Calculated formation energy, elastic constant C33 and longitudinal speed of sound of crystals that contain hafnium

For 8 crystals that contain hafnium, the formation energy, elastic constant C33 and longitudinal speed of sound were determined by calculation. The method was SevenNet-l3i5 and the code was SevenNet.

```
crystal     structure  formation energy (eV/atom)  C33 (GPa)  longitudinal speed of sound (km/s)
La2HfPbO6         R-3                     -2.9439     127.79                               4.436
SrHf2SnO6      P4/mmm                     -2.8932     319.43                               5.928
ZrHfTiGeO8        I-4                     -2.8925     276.57                               6.256
ZrHfN2          P-6m2                     -1.7213     513.38                               6.581
Zr2HfCrN4         R3m                     -1.3409     240.29                               5.937
HfVCN             R3m                     -1.0788     503.93                               7.081
Hf8C5            R-3m                     -0.8190     272.66                               4.787
HfCoPt6        P4/mmm                     -0.5887     312.71                               4.266
```

Of the crystals considered, HfCoPt6 has the highest formation energy, at -0.5887 eV/atom, whereas La2HfPbO6 has the lowest, at -2.9439 eV/atom. The elastic constant C33 and the formation energy do not appear to be related in any systematic way here. The 3 crystals that contain oxygen have a mean formation energy of -2.9099 eV/atom, compared with -1.1097 eV/atom for the remainder.